Bulk modulus and lattice parameter a of crystals of the Cu3Au type

The table gives the bulk modulus and lattice parameter a calculated for 15 crystals of the Cu3Au type. The calculations were performed with CP2K at the PBE level.

| crystal | bulk modulus (GPa) | a (Å) |
|---|---|---|
| InCd3 | 36.35 | 4.60 |
| LaBi3 | 51.82 | 5.05 |
| YIn3 | 53.54 | 4.66 |
| YGa3 | 66.04 | 4.29 |
| YAl3 | 75.36 | 4.26 |
| ScZr3 | 81.51 | 4.53 |
| ZrHg3 | 83.66 | 4.45 |
| LaPd3 | 107.64 | 4.25 |
| Al3Ni | 110.59 | 3.84 |
| Ti3Hg | 115.64 | 4.14 |
| Cu3Ge | 118.00 | 3.75 |
| Ti3Au | 135.66 | 4.07 |
| TiPd3 | 181.53 | 3.93 |
| Pd3Ru | 201.01 | 3.91 |
| NbCo3 | 243.27 | 3.64 |

A tendency for the lattice parameter a to be smaller in crystals whose bulk modulus is higher can be seen in the table. Contrary to this tendency, Ti3Au has a higher bulk modulus than Al3Ni (135.66 GPa against 110.59 GPa), while its lattice parameter a is larger (4.07 Å against 3.84 Å).

The bulk modulus ranges from 36.35 GPa for InCd3 to 243.27 GPa for NbCo3. For YAl3 75.36 GPa, YGa3 66.04 GPa, YIn3 53.54 GPa, where one element is replaced by the next heavier member of its group, the bulk modulus becomes smaller at each step.